Lattice parameter b and static permittivity computed for crystals of space group Cm that contain sulfur

This file covers 7 crystals of space group Cm that contain sulfur. Their lattice parameter b and static permittivity are results of calculations with PBE+D3(BJ) in VASP, not measured values.

| crystal | b (Å) | static relative permittivity |
|---|---|---|
| W2SeS3 | 3.19 | 12.2 |
| WMoSeS3 | 3.19 | 13.0 |
| WMoSe2S2 | 3.22 | 13.6 |
| WMoSe3S | 3.25 | 13.9 |
| BeSnS2 | 3.58 | 16.2 |
| ZnSnS2 | 3.85 | 20.1 |
| AlInS3 | 3.68 | 20.4 |

As a tendency, the lattice parameter b is larger for crystals whose static permittivity is higher. AlInS3 and ZnSnS2 run against the tendency: with a static permittivity of 20.4 against 20.1, AlInS3 has the higher static permittivity, whereas its lattice parameter b, 3.68 Å against 3.85 Å, is smaller. Of the crystals listed, 4 contain selenium. Their mean static permittivity is 13.2, against 18.9 for the remainder.